Computed band gap and net spin moment per atom across single layers that contain bromine

Here are calculated values for 13 single layers that contain bromine, covering band gap and net spin moment per atom, obtained with LDA using SIESTA.

| crystal | band gap (eV) | net moment per atom (μB) |
|---|---|---|
| MnBr2 | 0.9 | 1.67 |
| Zn3NiBr8 | 0.7 | 0.17 |
| CdNi2Br6 | 0.6 | 0.44 |
| NiBrCl | 0.4 | 0.67 |
| CrSBr | 0.3 | 1.00 |
| CrBrO | 0.3 | 1.00 |
| Cr4SBr4O3 | 0.3 | 1.00 |
| Cr4S3Br4O | 0.2 | 1.00 |
| FeBr2 | 0.0 | 1.33 |
| CoBr2 | 0.0 | 0.96 |
| Zn3CoBr8 | 0.0 | 0.25 |
| Zn3FeBr8 | 0.0 | 0.33 |
| CuBr2 | 0.0 | 0.20 |

MnBr2 has the largest net spin moment per atom in the table at 1.67 μB, while Zn3NiBr8 has the smallest at 0.17 μB. In this table the band gap and the net spin moment per atom show no clear relation to each other.